## Calculated transverse speed of sound, density of states near the Fermi level and Grüneisen parameter of crystals of two elements

Listed below are 8 crystals of two elements with their transverse speed of sound, density of states near the Fermi level and Grüneisen parameter. The values were calculated in VASP 6.6.1 at the PBEsol level.

| crystal | structure | transverse speed of sound (km/s) | DOS within 0.2 eV of the Fermi level (states/eV per atom) | Grüneisen parameter at 300 K |
|---|---|---|---|---|
| TiB | rock salt | 4.41 | 0.6 | 1.233 |
| TiC | rock salt | 6.16 | 0.2 | 1.542 |
| AlB2 | P6/mmm | 6.55 | 0.1 | 1.625 |
| V2Sn | I4/mmm | 3.21 | 0.7 | 1.652 |
| ScNi2 | cubic Laves | 3.18 | 0.7 | 1.728 |
| AlMo | Cmmm | 3.52 | 0.6 | 1.829 |
| NiAs | NiAs type | 2.59 | 0.6 | 1.970 |
| ScAg4 | I4/m | 2.19 | 0.3 | 2.187 |

Crystals with a higher transverse speed of sound mostly had a smaller Grüneisen parameter. The tendency did not hold for AlB2 and TiB. AlB2 had a transverse speed of sound of 6.55 km/s and a Grüneisen parameter of 1.625, while TiB had 4.41 km/s and 1.233, so the higher transverse speed of sound came with the larger Grüneisen parameter. Of the crystals in the table, ScAg4 had the largest Grüneisen parameter, at 2.187, and TiB the smallest, at 1.233.